**Crystals that contain zinc: volume per atom and band gap**

Table lists 7 crystals that contain zinc with volume per atom and band gap, calculated with PBEsol in VASP 6.6.1. Note on mean atomic mass: derived from the formula only.

```
crystal	volume per atom (Å³)	band gap (eV)	mean atomic mass (u)
Mg3ZnGe2O8 (R-3m)	10.15	2.340	29
MgZn5S6 (P31m)	19.78	2.294	45
Mg3Zn6Cd3Se4S8 (Cm)	22.45	1.380	57
MgZn3Te4 (P-43m)	29.26	1.326	91
Zn6Te5S (C2)	26.30	1.136	89
La3ZnTl2 (P-3m1)	28.65	0.000	148
ZnCoSO (P3m1)	14.61	0.000	43
```

MgZn3Te4 has the largest volume per atom in the table, 29.26 Å³. Mg3ZnGe2O8 has the smallest, 10.15 Å³. Where the volume per atom is larger, the mean atomic mass is mostly higher too. MgZn3Te4 vs La3ZnTl2: the volume per atom of MgZn3Te4 is larger (29.26 Å³ vs 28.65 Å³), its mean atomic mass lower (91 u vs 148 u). Contrary to the trend. The results do not establish that all these crystals can be prepared. Several may exist only on paper.